The following table holds calculated bulk modulus, transverse speed of sound and lattice parameter a for 10 crystals of space group P-6m2 that contain antimony. The calculations used PBEsol and were run in VASP.

| crystal | bulk modulus (GPa) | transverse speed of sound (km/s) | a (Å) |
|---|---|---|---|
| Na6BiSb | 19.3 | 1.906 | 5.3580 |
| Na3Li3Sb2 | 24.2 | 2.128 | 5.0220 |
| BaLiSb | 32.0 | 2.138 | 4.7618 |
| LaPtSb | 97.2 | 1.781 | 4.5418 |
| Sr2NiCuSb2 | 58.4 | 2.313 | 4.3708 |
| Sn2SbBr | 38.4 | 1.609 | 4.2593 |
| K2Be2SbAs | 36.9 | 2.880 | 4.0444 |
| Na2Be2SbAs | 40.6 | 2.881 | 3.9913 |
| Fe2SbTe | 123.1 | 2.820 | 3.9669 |
| Li2Be2SbAs | 44.8 | 2.913 | 3.9443 |

As a tendency, the lattice parameter a is smaller in those crystals whose transverse speed of sound is higher. The tendency does not hold for Na3Li3Sb2 and Sn2SbBr. Although Na3Li3Sb2 has a higher transverse speed of sound (2.128 km/s, compared with 1.609 km/s), its lattice parameter a is larger: 5.0220 Å against 4.2593 Å. For Li2Be2SbAs 2.913 km/s, Na2Be2SbAs 2.881 km/s, K2Be2SbAs 2.880 km/s, the transverse speed of sound decreases each time the changing element is replaced by the one below it in the group. No crystal here exceeds Li2Be2SbAs in transverse speed of sound, and none falls below Sn2SbBr.